This page collects calculated values of Fermi velocity, density and mean nearest-neighbour distance for 9 crystals of two elements. All calculations were carried out in VASP with PW91.

| crystal | structure | mean Fermi velocity (×10⁵ m/s) | density (g/cm³) | mean nearest-neighbour distance (Å) |
|---|---|---|---|---|
| NiB | Cmcm | 4.298 | 7.102 | 1.9463 |
| LiAl | Fd-3m | 5.492 | 1.746 | 2.7569 |
| TiN | rock salt | 6.946 | 5.355 | 2.1249 |
| IrSn2 | fluorite | 7.206 | 10.660 | 2.7907 |
| Na2F | CdI2 type | 8.234 | 1.787 | 2.4005 |
| Al2Pt | antifluorite | 9.912 | 7.850 | 2.5768 |
| ZrN | rock salt | 10.071 | 7.188 | 2.2992 |
| InBi | rock salt | 10.597 | 8.474 | 3.1657 |
| HfN | rock salt | 10.708 | 13.680 | 2.2691 |

There is a general tendency for the Fermi velocity to increase along with the density, with some departures from it. IrSn2 and ZrN run counter to this tendency. IrSn2 has the higher density of the two, 10.660 g/cm³ against 7.188 g/cm³, but a lower Fermi velocity, 7.206 ×10⁵ m/s against 10.071 ×10⁵ m/s. The Fermi velocity rises monotonically along TiN 6.946 ×10⁵ m/s, ZrN 10.071 ×10⁵ m/s, HfN 10.708 ×10⁵ m/s, in which only one element changes down the group.